**Values of volume per atom, density and density of states near the Fermi level for crystals of space group Pmmn**

Here 12 crystals of space group Pmmn are listed with volume per atom, density and density of states near the Fermi level. These values were calculated in GPAW 26.7.0 with r2SCAN.

| crystal | volume per atom (Å³) | density (g/cm³) | DOS within 0.2 eV of the Fermi level (states/eV per atom) |
|---|---|---|---|
| InAu3 | 18.55 | 15.8 | 0.3 |
| OsB2 | 9.10 | 12.9 | 0.2 |
| PtSi | 14.61 | 12.7 | 0.1 |
| ReB2 | 9.11 | 12.6 | 0.3 |
| TaNi3 | 12.04 | 12.3 | 0.6 |
| TaNbN2 | 10.69 | 11.7 | 0.4 |
| Ni3Mo | 11.58 | 9.8 | 0.7 |
| NbNi3 | 12.05 | 9.3 | 0.6 |
| Cu3Sn | 14.11 | 9.1 | 0.3 |
| TaNbP2 | 16.21 | 8.6 | 0.6 |
| RuB2 | 8.96 | 7.6 | 0.2 |
| Zr2SiC | 16.24 | 5.7 | 0.2 |

The volume per atom ranges from 8.96 Å³ for RuB2 to 18.55 Å³ for InAu3. Across this table, knowing the volume per atom of a crystal says little about its density.

The mean atomic mass, in u, is divided by the volume per atom, in Å³. The factor 1.6605 converts the result to g/cm³. This quotient is the density. The mean volume per atom is 9.06 Å³ for crystals that contain boron. There are 3 of them. The remaining crystals average 14.01 Å³.